Computed density of states near the Fermi level and lattice parameter a for a set of crystals of space group I4/mmm that contain boron

The following values of density of states near the Fermi level and lattice parameter a for 10 crystals of space group I4/mmm that contain boron are calculated, not measured. The calculations used PBEsol as implemented in SIESTA 5.4.2.

```
crystal   DOS within 0.2 eV of the Fermi level (states/eV per atom)  a (Å)
LuAu2B2C                                                        0.2  3.785
Li2BC2                                                          0.3  2.846
LaMo2B2                                                         0.3  3.701
LaAu2B2                                                         0.3  4.082
Cu2BC2                                                          0.3  2.855
Sc2BC2                                                          0.4  3.293
LaCo2B2                                                         0.4  3.571
YNi2B2C                                                         0.5  3.495
LuNi2B2C                                                        0.5  3.421
Sc2Ge2B                                                         0.6  3.809
```

The lattice parameter a is largest for LaAu2B2, at 4.082 Å, and smallest for Li2BC2, at 2.846 Å. Within this set, the lattice parameter a and the density of states near the Fermi level vary largely independently of each other. Among the 6 crystals that contain carbon, the lattice parameter a averages 3.283 Å. Among the remaining crystals it averages 3.791 Å. A similar lattice parameter a does not guarantee a similar density of states near the Fermi level: LuAu2B2C and Sc2Ge2B have a lattice parameter a of 3.785 Å and 3.809 Å, but a density of states near the Fermi level of 0.2 states/eV per atom and 0.6 states/eV per atom.

Calculations of this kind do not show whether all of these crystals can be made, and some exist only on paper.